Worked example: maximum zone-centre phonon frequency without LO shift and volume per atom of crystals that contain sulfur

The maximum zone-centre phonon frequency without LO shift and volume per atom of 6 crystals that contain sulfur were calculated with r2SCAN+D3(BJ) in the unnamed plane-wave code, and the results are collected in the following table.

| crystal | max. phonon at Γ, no LO shift (cm⁻¹) | volume per atom (Å³) |
|---|---|---|
| H9C12S2NO (P2_1/c) | 3267 | 10.723 |
| H3C3S (P2_1/c) | 3116 | 10.017 |
| LuBiS2O (P4/nmm) | 537 | 20.706 |
| W2Mo2Se3S5 (P3m1) | 450 | 18.854 |
| NiS2 (CdI2 type) | 365 | 15.505 |
| ZrSnSe2S2 (P3m1) | 330 | 24.345 |

The maximum zone-centre phonon frequency without LO shift and the volume per atom tend to move in opposite directions: where the maximum zone-centre phonon frequency without LO shift is higher, the volume per atom is usually smaller. One exception is LuBiS2O compared with NiS2. Its maximum zone-centre phonon frequency without LO shift of 537 cm⁻¹ exceeds the 365 cm⁻¹ of NiS2, while its volume per atom of 20.706 Å³ is larger than the 15.505 Å³ of NiS2. The volume per atom ranges from 10.017 Å³ for H3C3S up to 24.345 Å³ for ZrSnSe2S2.